The table lists the Young's modulus and Poisson's ratio of 12 crystals of space group Cmcm, calculated with MACE-MPA-0+D3(BJ) in MACE.

| crystal | Young's modulus (GPa) | Poisson's ratio |
|---|---|---|
| CdAgPO4 | 82.63 | 0.37 |
| CsAgO | 19.15 | 0.37 |
| LiAgS | 34.59 | 0.31 |
| MgAgPO4 | 102.12 | 0.35 |
| SiPbO3 | 181.66 | 0.25 |
| CuAgSe | 43.72 | 0.33 |
| BaSrHf2O6 | 231.54 | 0.26 |
| SrAgPO4 | 61.16 | 0.38 |
| CuAgS | 27.47 | 0.38 |
| SnPbO3 | 118.11 | 0.27 |
| Ge3N2O3 | 215.49 | 0.27 |
| BaSrZr2O6 | 201.62 | 0.28 |

The lowest Young's modulus in the table belonged to CsAgO (19.15 GPa), the highest to BaSrHf2O6 (231.54 GPa). A higher Poisson's ratio tended to go with a lower Young's modulus.

One exception was CdAgPO4: its Poisson's ratio was higher than that of LiAgS (0.37 against 0.31), yet its Young's modulus was higher (82.63 GPa against 34.59 GPa). The tendency also failed for SrAgPO4 and CsAgO. Here SrAgPO4 was the crystal with the higher Poisson's ratio, 0.38 compared with 0.37, and still its Young's modulus was higher than that of CsAgO: 61.16 GPa against 19.15 GPa. Across the table, the 7 crystals that contain silver had a mean Young's modulus of 52.98 GPa, and the others one of 189.68 GPa.